# Point defects in crystals that contain aluminium compared by outward shift of the neighbours and gap between filled and empty levels

Below are outward shift of the neighbours and gap between filled and empty levels for 9 point defects in crystals that contain aluminium. All values come from r2SCAN calculations run in VASP 6.6.1.

```
crystal     crystal structure                                             defect  mean outward shift of neighbours (Å)  gap between filled and empty levels (eV)
YSc4Al2N7                  Cm   Y-on-Sc antisite (site 2 of 4), cell of 42 atoms                                 0.082                                      0.77
InAlSb2                 P-4m2                Al-on-Sb antisite, cell of 32 atoms                                −0.117                                      0.00
Al6P5N                   P31m          P vacancy (site 2 of 2), cell of 35 atoms                                −0.143                                      0.00
GaAlAs2                    Cm         Al vacancy (site 2 of 3), cell of 23 atoms                                −0.053                                      0.00
AlCl3                       –         Al-on-Cl antisite, sheet, cell of 32 atoms                                 0.154                                      2.02
AlGa2As3                 P3m1  Al-on-As antisite (site 5 of 6), cell of 36 atoms                                 0.013                                      0.00
AlAs                 wurtzite                As-on-Al antisite, cell of 36 atoms                                 0.137                                      0.93
Al3Ga2Sb5                 R3m         Sb vacancy (site 2 of 5), cell of 29 atoms                                −0.311                                      0.00
Al4InAs2P3                R3m  As-on-P antisite (next to 4 Al), cell of 40 atoms                                 0.053                                      1.55
```

No crystal in the table exceeds the outward shift of the neighbours of the Al-on-Cl antisite in AlCl3, 0.154 Å, and none falls below that of the Sb vacancy in Al3Ga2Sb5, −0.311 Å. For most crystals, the larger the gap between filled and empty levels, the larger the outward shift of the neighbours. The As-on-P antisite in Al4InAs2P3 and the Y-on-Sc antisite in YSc4Al2N7 go against this. The As-on-P antisite in Al4InAs2P3 has the larger gap between filled and empty levels (1.55 eV against 0.77 eV), yet its outward shift of the neighbours, 0.053 Å, is smaller than that of the Y-on-Sc antisite in YSc4Al2N7, 0.082 Å. The mean outward shift of the neighbours is −0.117 Å among the 3 crystals that contain gallium and 0.028 Å among the others.